## Crystals of space group P3m1: density and mean nearest-neighbour distance

We use SevenNet with SevenNet-l3i5+D3(BJ) to calculate the density and mean nearest-neighbour distance of 7 crystals of space group P3m1. The table shows the results.

| crystal | density (g/cm³) | mean nearest-neighbour distance (Å) |
|---|---|---|
| Al4TeSe2S | 3.40 | 2.476 |
| CsRbSnF6 | 4.47 | 2.239 |
| Ga2SeS | 4.52 | 2.412 |
| Ga4TeSe2S | 4.87 | 2.472 |
| In4TeSe2S | 5.30 | 2.676 |
| ScIn3N4 | 6.03 | 2.139 |
| Hf2SeS3 | 6.55 | 2.559 |

At 6.55 g/cm³, the density of Hf2SeS3 is the highest density in the table. The lowest density belongs to Al4TeSe2S, with 3.40 g/cm³. Sorting the crystals by density does not bring the mean nearest-neighbour distance into any clear order. We see a steady rise of the density along Al4TeSe2S 3.40 g/cm³, Ga4TeSe2S 4.87 g/cm³, In4TeSe2S 5.30 g/cm³, where each step swaps one element for the next heavier member of its group.